## Elastic constant C13, band gap and elastic constant C44 for crystals of space group I-4m2 that contain phosphorus

This page gathers elastic constant C13, band gap and elastic constant C44 for 7 crystals of space group I-4m2 that contain phosphorus. None of these numbers are measured. They come from r2SCAN calculations run in the unnamed plane-wave code.

| crystal | C13 (GPa) | band gap (eV) | C44 (GPa) |
|---|---|---|---|
| In5Bi2P3 | 40.45 | 0.0 | 27.73 |
| In5Sb2P3 | 43.45 | 0.2 | 35.56 |
| In5As2P3 | 49.91 | 0.6 | 42.47 |
| In3AsP2 | 50.59 | 0.7 | 43.01 |
| Ga3As2P | 53.33 | 1.4 | 63.97 |
| Al3As2P | 59.14 | 1.8 | 60.68 |
| AlGa2P3 | 62.79 | 1.9 | 70.36 |

- AlGa2P3 comes out on top in band gap, at 1.9 eV, while In5Bi2P3 sits at the bottom with 0.0 eV.
- In this set, every step up in band gap is also a step up in elastic constant C13, so both properties give the same ranking.
- Taking only the 4 crystals that contain indium, the mean band gap comes to 0.4 eV. The rest of the table gives 1.7 eV.
- Here is a clean group trend in band gap, decreasing at every step: In5As2P3 0.6 eV, In5Sb2P3 0.2 eV, In5Bi2P3 0.0 eV.